Crystals of four elements: density and effective hole mass

Listed below are 8 crystals of four elements. For each, the density and effective hole mass were obtained by calculation with PBE in VASP.

| crystal | structure | density (g/cm³) | hole mass (mₑ) |
|---|---|---|---|
| ScZn3GaO6 | R3m | 5.0 | 0.90 |
| Al2Ga2As3N | C2 | 4.5 | 0.12 |
| RbKLa2Te4 | C2/m | 4.6 | 0.50 |
| PbSbAsO6 | P312 | 6.5 | 0.68 |
| MgHgTeSe | Pmm2 | 5.6 | 0.13 |
| SiGeSn2N4 | Pma2 | 6.0 | 0.69 |
| Na5AuSO2 | P4/mmm | 3.5 | 1.47 |
| HfSiGe4N8 | C2/m | 6.8 | 0.40 |

No systematic dependence of the density on the effective hole mass can be discerned among the crystals listed. With respect to the density, the extremes are HfSiGe4N8 at 6.8 g/cm³ and Na5AuSO2 at 3.5 g/cm³.

Whether each of these crystals can be synthesized is not decided by such calculations, and some are known only as computed structures.